### Calculated minimum direct gap and Poisson's ratio for crystals of space group Amm2

Below are 6 crystals of space group Amm2 with their minimum direct gap and Poisson's ratio. All values were calculated with r2SCAN using the unnamed code.

| crystal | minimum direct gap (eV) | Poisson's ratio |
|---|---|---|
| Al4As3P | 1.77 | 0.25 |
| MgZnSi4O10 | 5.34 | 0.30 |
| ScTaPb2O6 | 3.35 | 0.30 |
| Zn3CdSeS3 | 1.61 | 0.32 |
| MgZnSn4O10 | 2.20 | 0.32 |
| MgZnGe4O10 | 2.86 | 0.33 |

The data show no evident relation between the minimum direct gap and the Poisson's ratio. Moving one element down its group gives MgZnSi4O10 0.30, MgZnGe4O10 0.33, MgZnSn4O10 0.32, and the Poisson's ratio does not change in one direction.